# Crystals that contain oxygen: minimum optical phonon frequency and density

Listed: minimum optical phonon frequency and density of 12 crystals that contain oxygen. All values were calculated with MACE-MPA-0 in MACE.

```
crystal,structure,min. optical phonon at Γ (cm⁻¹),density (g/cm³)
YScTa2O8,C2,97,7.2
SrCaHfTaO6,I-4,-107,7.3
CaTi2PbO6,R3m,-141,5.8
SrTiAl2O6,P-3m1,98,4.1
Zr2Pb3O7,I4/mmm,-107,8.1
Ba2TiPbO6,Pmm2,-232,6.9
YHO2,Pmn2_1,112,4.3
NaCa2Nb3O10,P4/mmm,-110,3.8
AlAgMo2O8,P2,-45,5.4
ZnAu2O4,I4_1/a,-26,9.8
Na7InO4,Cmmm,60,2.6
HfSnPb2O6,I4/m,-79,9.5
```

The highest minimum optical phonon frequency in the table is found for YHO2 (112 cm⁻¹), the lowest for Ba2TiPbO6 (−232 cm⁻¹). The density does not follow the minimum optical phonon frequency in any clear way here. A mean minimum optical phonon frequency of −140 cm⁻¹ is found for the 4 crystals that contain lead, against 10 cm⁻¹ for the rest.

Negative entries in the table of phonon frequencies denote imaginary frequencies. Where they occur, the structure is not stable in this form.